VASP was used to compute the formation energies of 8 crystals that contain gallium with PBEsol. The table collects the results. The mean atomic mass is bookkeeping. It follows from the formula of each crystal.

| crystal | structure | formation energy (eV/atom) | mean atomic mass (u) |
|---|---|---|---|
| Sc2Al2GaInN6 | C2 | -1.054 | 34.37 |
| Al2GaAsN2 | P3m1 | -0.669 | 37.77 |
| Al2GaAs2P | P1 | -0.423 | 50.75 |
| YGaIn2N4 | P3m1 | -0.492 | 55.54 |
| Ga3AlAs4 | Pc | -0.340 | 66.98 |
| Ga4Pt | Ccce | -0.298 | 94.79 |
| Ga2Te3 | Cc | -0.271 | 104.45 |
| GaInAgPt | F-43m | -0.065 | 121.87 |

The formation energy ranges from -1.054 eV/atom for Sc2Al2GaInN6 up to -0.065 eV/atom for GaInAgPt. In most cases, the crystal with the higher formation energy also has the higher mean atomic mass. The tendency does not hold for Al2GaAs2P and YGaIn2N4. With -0.423 eV/atom against -0.492 eV/atom, Al2GaAs2P has the higher formation energy, but with 50.75 u against 55.54 u, its mean atomic mass is lower. Group the crystals by whether they contain nitrogen. The 3 that do have a mean formation energy of -0.738 eV/atom. The others have -0.279 eV/atom.